## Calculated values: densities of states near the Fermi level of crystals of space group P-6m2

The following 12 crystals of space group P-6m2 are shown with densities of states near the Fermi level. The calculations used PBEsol and were run in GPAW. The geometries come from an earlier relaxation with PBE+D3(BJ). Unlike the other values, the mean atomic mass follows directly from the formula.

```
crystal    mean atomic mass (u)  DOS within 0.2 eV of the Fermi level (states/eV per atom)
ReTeSe                   130.93                                                      0.967
TaBiTe4                  150.05                                                      0.856
TaReSe4                  113.84                                                      0.769
WMoP2Cl2                  68.77                                                      0.687
ReMoS4                    68.40                                                      0.554
ReMoSe4                   99.67                                                      0.551
SnSbF                     86.49                                                      0.481
VCrS4                     38.53                                                      0.474
TiWTe2Se2                107.47                                                      0.435
VMoS4                     45.86                                                      0.428
VWS4                      60.50                                                      0.424
NbWS4                     67.50                                                      0.420
```

In general, the higher the mean atomic mass, the higher the density of states near the Fermi level. An exception is TiWTe2Se2. It has a higher mean atomic mass than ReMoS4 (107.47 u and 68.40 u), yet a lower density of states near the Fermi level (0.435 states/eV per atom and 0.554 states/eV per atom). NbWS4 and VCrS4 break the tendency too. NbWS4 has the higher mean atomic mass, 67.50 u against 38.53 u. Yet its density of states near the Fermi level is lower: 0.420 states/eV per atom against 0.474 states/eV per atom. The density of states near the Fermi level is highest for ReTeSe (0.967 states/eV per atom) and lowest for NbWS4 (0.420 states/eV per atom).